# Computed elastic constant C12, Grüneisen parameter and Debye temperature of crystals of three elements

We report the elastic constant C12, Grüneisen parameter and Debye temperature of 12 crystals of three elements. All values were obtained from PET-OMAD-S calculations performed with UPET.

| crystal | structure | C12 (GPa) | Grüneisen parameter at 300 K | elastic Debye temperature (K) |
|---|---|---|---|---|
| CsAu3Se2 | P-3m1 | 10 | 0.444 | 87 |
| Al4P3N | P-43m | 78 | 0.454 | 577 |
| In4BiP3 | I-42m | 43 | 0.509 | 231 |
| BaHgO2 | R-3m | 30 | 0.780 | 165 |
| InB3N4 | P-43m | 185 | 1.380 | 901 |
| Li2GaRh | F-43m | 78 | 1.400 | 353 |
| BaAgAs | P6_3/mmc | 36 | 1.641 | 233 |
| MgCuSn | half-Heusler | 44 | 1.737 | 307 |
| SrPd2Si2 | I4/mmm | 54 | 1.913 | 331 |
| ScRh3B | Pm-3m | 111 | 1.958 | 451 |
| SnPb2S3 | P-3m1 | 28 | 2.838 | 217 |
| SnPbTe2 | R-3m | 18 | 3.024 | 178 |

Among the crystals considered, InB3N4 has the highest elastic constant C12 (185 GPa), while CsAu3Se2 has the lowest (10 GPa). Crystals with a higher elastic constant C12 tend to have a higher Debye temperature. A counterexample is given by In4BiP3 and BaAgAs. With an elastic constant C12 of 43 GPa, In4BiP3 exceeds BaAgAs (36 GPa) in this respect, but its Debye temperature, 231 K, is lower than the 233 K found for BaAgAs.